# The Debye temperature, lattice parameter b and shear modulus of crystals of space group P-1 that contain oxygen from calculation

Listed in the table are the Debye temperature, lattice parameter b and shear modulus of 11 crystals of space group P-1 that contain oxygen, computed with PET-OMat-S using the UPET code.

| crystal | elastic Debye temperature (K) | b (Å) | shear modulus (GPa) |
|---|---|---|---|
| CrCoPt2O4 | 443.4 | 5.03 | 94 |
| LiMn2CuO4 | 425.3 | 5.28 | 36 |
| WMoO6 | 352.1 | 5.40 | 37 |
| Li2CuMo2O8 | 447.2 | 5.48 | 42 |
| HfTi2VO8 | 644.0 | 5.57 | 106 |
| Ir2WMoO8 | 445.4 | 5.63 | 86 |
| Hf2TiVO8 | 559.2 | 5.63 | 101 |
| Y4Ti2MnCuO12 | 508.3 | 5.79 | 65 |
| MgMnW2O8 | 444.0 | 5.80 | 62 |
| CaV4CuO12 | 378.4 | 7.00 | 25 |
| Ta2NiO6 | 352.5 | 7.56 | 46 |

Crystals with a higher Debye temperature tend to have a higher shear modulus as well, although the trend is not strict. Li2CuMo2O8 and CrCoPt2O4 are an example that does not fit. Although the Debye temperature of Li2CuMo2O8 is higher (447.2 K, versus 443.4 K for CrCoPt2O4), its shear modulus is lower (42 GPa, versus 94 GPa). The 3 crystals that contain titanium have a mean shear modulus of 91 GPa, while the rest average 54 GPa. The shear modulus is highest for HfTi2VO8 (106 GPa) and lowest for CaV4CuO12 (25 GPa).